### Table of work function, mean nearest-neighbour distance and density of states near the Fermi level for films with (110) faces

For 11 films with (110) faces, the work function, mean nearest-neighbour distance and density of states near the Fermi level given here come from PBEsol calculations run in the unnamed plane-wave code.

```
crystal             crystal structure                     film  work function (eV)  mean nearest-neighbour distance (Å)  DOS within 0.2 eV of the Fermi level (states/eV per atom)
Ni3Pd(110)                       Pmmm                    4.1 Å                5.18                               2.4286                                                      1.896
Sc6As2S(110)                     C2/m                    3.5 Å                2.99                               2.5596                                                      1.477
La3Sc2InCu6(110)                    –   7 Å, Sc at the surface                3.00                               2.8168                                                      1.059
Ga3Co2Ir(110)                  P4/mmm                    6.2 Å                4.98                               2.4595                                                      0.759
MoAs2(110)                       C2/m                   12.1 Å                4.76                               2.5234                                                      0.578
PtS2(110)                        Pa-3                   10.3 Å                5.49                               2.2943                                                      0.572
TiVSi2Ge2(110)                   F222                    4.1 Å                4.33                               2.4121                                                      0.521
Ni2Ir7Ru5Si14(110)                  –  15 Å, Ni at the surface                4.94                               2.4459                                                      0.519
HfTi2CN2(110)                  I4/mmm                    4.4 Å                2.79                               2.0815                                                      0.467
Au(110)                             –  13 Å, Au at the surface                5.11                               2.8220                                                      0.288
AlIr(110)                   CsCl type                   16.9 Å                5.09                               2.5419                                                      0.243
```

No clear link between density of states near the Fermi level and work function appears among these crystals. Among these crystals, the highest density of states near the Fermi level belongs to Ni3Pd(110) and the lowest density of states near the Fermi level to AlIr(110).